**Band gap, volume per atom and density of crystals that contain phosphorus**

Below are 16 crystals that contain phosphorus with their band gap, volume per atom and density. The values come from calculations with AM05, run in Quantum ESPRESSO. Mean atomic mass is fixed by the formula. It is not an output of the calculations.

<table>
<tr><th>crystal</th><th>structure</th><th>band gap (eV)</th><th>volume per atom (Å³)</th><th>mean atomic mass (u)</th><th>density (g/cm³)</th></tr>
<tr><td>Li2MnCoP2</td><td>P-4m2</td><td>0.000</td><td>13.0</td><td>31.6</td><td>4.030</td></tr>
<tr><td>Si3P4</td><td>I-43d</td><td>0.000</td><td>18.0</td><td>29.7</td><td>2.737</td></tr>
<tr><td>Ir2P</td><td>antifluorite</td><td>0.000</td><td>14.0</td><td>138.5</td><td>16.398</td></tr>
<tr><td>In4As3P</td><td>P-4m2</td><td>0.000</td><td>27.7</td><td>89.4</td><td>5.365</td></tr>
<tr><td>GaInBP3</td><td>P3m1</td><td>0.187</td><td>18.9</td><td>48.0</td><td>4.222</td></tr>
<tr><td>VFeP</td><td>half-Heusler</td><td>0.259</td><td>12.2</td><td>45.9</td><td>6.248</td></tr>
<tr><td>GaB2P3</td><td>Imm2</td><td>0.362</td><td>14.0</td><td>30.7</td><td>3.637</td></tr>
<tr><td>AlBP2</td><td>P-4m2</td><td>0.517</td><td>15.8</td><td>24.9</td><td>2.627</td></tr>
<tr><td>AlGaIn2AsP3</td><td>Amm2</td><td>0.704</td><td>23.4</td><td>61.8</td><td>4.380</td></tr>
<tr><td>Ga4As3P</td><td>P-4m2</td><td>0.738</td><td>22.1</td><td>66.8</td><td>5.028</td></tr>
<tr><td>Ba2PCl</td><td>R-3m</td><td>1.215</td><td>35.0</td><td>85.3</td><td>4.042</td></tr>
<tr><td>GaP</td><td>wurtzite</td><td>1.292</td><td>20.1</td><td>50.3</td><td>4.152</td></tr>
<tr><td>Al4As3P</td><td>P-4m2</td><td>1.308</td><td>22.3</td><td>45.5</td><td>3.388</td></tr>
<tr><td>Al4As3P</td><td>R3m</td><td>1.331</td><td>22.4</td><td>45.5</td><td>3.375</td></tr>
<tr><td>Al4As3P</td><td>P3m1</td><td>1.602</td><td>22.4</td><td>45.5</td><td>3.376</td></tr>
<tr><td>InPS4</td><td>I-4</td><td>2.402</td><td>25.2</td><td>45.7</td><td>3.014</td></tr>
</table>

The density ranges from 2.627 g/cm³ for AlBP2 to 16.398 g/cm³ for Ir2P. The density and the mean atomic mass tend to rise together. A higher density mostly goes with a higher mean atomic mass. The tendency does not hold for VFeP and Ba2PCl. The density of VFeP is higher (6.248 g/cm³, against 4.042 g/cm³ for Ba2PCl). Its mean atomic mass is lower (45.9 u, against 85.3 u). Ba2PCl is less dense than VFeP because its atoms take up more room. The volumes per atom are 35.0 Å³ and 12.2 Å³. This outweighs the heavier atoms of Ba2PCl. Consider Al4As3P (P-4m2) 3.388 g/cm³, Ga4As3P 5.028 g/cm³, In4As3P 5.365 g/cm³. One element goes down a group from each crystal to the next. The density rises every time.